Calculated distance to the site's neighbours, change in volume per atom and substitution energy of bismuth-doped crystals

The table lists the distance to the site's neighbours, change in volume per atom and substitution energy of 7 bismuth-doped crystals, calculated with HSE06 in VASP.

| crystal | crystal structure | defect | mean distance to neighbours (Å) | change in volume (%) | substitution energy (eV) |
|---|---|---|---|---|---|
| Mg8SiGe3 | Pm-3m | Bi-doped, cell of 24 atoms | 2.9455 | 2.9 | 0.60 |
| CdGeAs2 | I-42d | Bi-doped, cell of 40 atoms | 2.7374 | 1.6 | 1.36 |
| AlAs | zinc blende | Bi-doped, cell of 54 atoms | 2.6369 | 1.3 | 1.70 |
| MgSe | wurtzite | Bi-doped, cell of 72 atoms | 2.8340 | 1.0 | 4.02 |
| Mg2Si2AsP3 | C2 | Bi-doped, cell of 64 atoms | 2.6879 | 1.0 | 1.51 |
| MgTe | R3m | Bi-doped, cell of 42 atoms | 2.9043 | 0.6 | 2.89 |
| Ga4SnSb2Se | I-42m | Bi-doped, cell of 40 atoms | 2.7095 | 0.5 | 0.47 |

The change in volume per atom and the substitution energy show no clear relation in this table.

All defects are neutral. Their energies refer to atoms exchanged with the pure elements.